# Crystals that contain indium, calculated longitudinal speed of sound, Poisson's ratio, density and elastic constant C11

Listed below are 13 crystals that contain indium together with their longitudinal speed of sound, Poisson's ratio, density and elastic constant C11. All values were calculated with WC using SIESTA 5.4.2.

```
crystal             longitudinal speed of sound (km/s)  Poisson's ratio  density (g/cm³)  C11 (GPa)
InAgS2 (I-42d)                                    4.14            0.399              4.9      76.28
In2S3 (R-3c)                                      4.77            0.361              4.8     124.69
TiIn (P4/mmm)                                     5.08            0.268              7.2     186.26
InAs (zinc blende)                                4.08            0.300              5.5      79.22
In3SbP2 (I-4m2)                                   4.25            0.304              5.1      97.98
InSb (zinc blende)                                3.58            0.298              5.6      62.64
InAgSe2 (R-3m)                                    3.88            0.349              7.1     113.36
YIn2N3 (P-3m1)                                    6.36            0.262              7.5     324.73
Al2GaInSe6 (R3)                                   4.59            0.308              5.3     120.01
InAlSb2 (I-42d)                                   4.07            0.282              5.0      72.20
ScInCu2O4 (P-3m1)                                 5.80            0.384              5.5     191.53
InP (wurtzite)                                    4.79            0.292              4.7     110.72
GaInN2 (P-4m2)                                    6.03            0.309              6.5     261.80
```

The elastic constant C11 of YIn2N3, 324.73 GPa, is the highest value in the table. At the other end, 62.64 GPa is obtained for InSb. A tendency can be seen for the elastic constant C11 to be higher in crystals whose longitudinal speed of sound is higher. This does not hold for every pair. InAgS2 has a higher longitudinal speed of sound than InAgSe2 (4.14 km/s against 3.88 km/s), but a lower elastic constant C11 (76.28 GPa against 113.36 GPa). The tendency is also broken by InP and Al2GaInSe6. With 4.79 km/s, the longitudinal speed of sound of InP is higher than the 4.59 km/s of Al2GaInSe6, whereas its elastic constant C11 of 110.72 GPa is lower than the 120.01 GPa of Al2GaInSe6. Among the listed crystals, 3 contain antimony. Their mean elastic constant C11 is 77.61 GPa, against 158.86 GPa for the others.